**Summary of shear modulus and elastic constant C12 in crystals that contain sulfur**

For 7 crystals that contain sulfur, shear modulus and elastic constant C12 were calculated with rVV10 in the unnamed code and are tabulated below.

| crystal | shear modulus (GPa) | C12 (GPa) |
|---|---|---|
| SiS2 (CdI2 type) | 29.6 | 44 |
| ZrS2 (CdI2 type) | 24.4 | 28 |
| ZrSi3S8 (P-3m1) | 23.2 | 47 |
| Hf2Sn2SeS7 (P3m1) | 22.4 | 30 |
| Zr2Sn2SeS7 (P3m1) | 21.9 | 30 |
| Zr3SiS8 (P-3m1) | 21.6 | 33 |
| Sn4TeS7 (P3m1) | 18.3 | 31 |

Across these crystals, the shear modulus says little about the elastic constant C12. Averaged over the 3 crystals that contain silicon, the elastic constant C12 is 41 GPa. For the rest it is 30 GPa.